Computed distance to the site's neighbours and gap between filled and empty levels for point defects in crystals that contain chromium

Calculations with PBEsol in GPAW provided the distance to the site's neighbours and gap between filled and empty levels of 8 point defects in crystals that contain chromium, which are listed in the table below.

```
crystal   crystal structure                      defect  mean distance to neighbours (Å)  gap between filled and empty levels (eV)
LiCrPBr                P3m1  Te-doped, cell of 36 atoms                           2.7449                                       0.0
CrF3                   R-3c  Mn-doped, cell of 32 atoms                           1.9692                                       0.0
MgCrO4                 Cmcm                      25% Nb                           1.8272                                       0.0
Cr2CdS4              spinel  Fe-doped, cell of 28 atoms                           2.3061                                       0.0
CrCuSnS4               Imma  Hf-doped, cell of 28 atoms                           2.5166                                       0.3
CrGeTe3                   –             16.7% Al, sheet                           2.7994                                       0.4
KCrS2                  R-3m  Na-doped, cell of 28 atoms                           2.9984                                       0.9
CaCrF4               I4/mcm   H-doped, cell of 24 atoms                           1.7464                                       1.6
```

The distance to the site's neighbours ranges from 1.7464 Å for H-doped CaCrF4 to 2.9984 Å for Na-doped KCrS2. Here the gap between filled and empty levels varies without clear regard to the distance to the site's neighbours.